# Table of work function, surface energy and density of states near the Fermi level for films that contain silicon

For each of 16 films that contain silicon, the following table gives the work function, surface energy and density of states near the Fermi level as calculated with PBE in VASP 6.6.1.

```
crystal,crystal structure,film,work function (eV),surface energy (J/m²),DOS within 0.2 eV of the Fermi level (states/eV per atom)
TaWSi4(100),C2/m,16.0 Å,4.3,2.17,0.4
LiYAlSi2(100),Imm2,6.0 Å,3.8,1.05,0.5
W2MoSi6(100),C2/m,17.8 Å,4.7,2.39,0.3
WMoSi3Ge(110),P4mm,4.6 Å,4.5,1.94,0.8
SiGe4C3(11-20),P3m1,5.0 Å,4.5,0.77,0.3
ZrTiSi4(010),Amm2,7.2 Å,4.3,1.90,0.7
Ti2SiGe(100),C2/m,11.1 Å,3.7,1.01,0.6
CoPtSi4(11-20),R-3m,7.8 Å,5.0,1.34,0.4
ZrNbSi2(11-20),R-3m,3.7 Å,4.1,1.78,0.6
Co2NiSi6(10-10),P-3m1,6.6 Å,4.8,1.81,0.5
TiVSi4(010),P2_1/m,7.1 Å,4.5,1.48,0.5
TaSi2(0001),P6_422,6.6 Å,4.2,2.34,0.9
TiSi2(100),Cmcm,7.1 Å,4.3,1.98,0.6
Ti2MoSi6(001),C222,19.6 Å,3.7,1.95,0.5
Pd2SiGe(010),Pmn2_1,11.6 Å,4.6,1.20,0.5
LaMnSi2(001),Cmcm,6.0 Å,3.5,1.32,0.5
```

The lowest surface energy is found for SiGe4C3(11-20) (0.77 J/m²), the highest surface energy for W2MoSi6(100) (2.39 J/m²). For these entries, knowing the surface energy does not allow the density of states near the Fermi level to be judged in any clear way.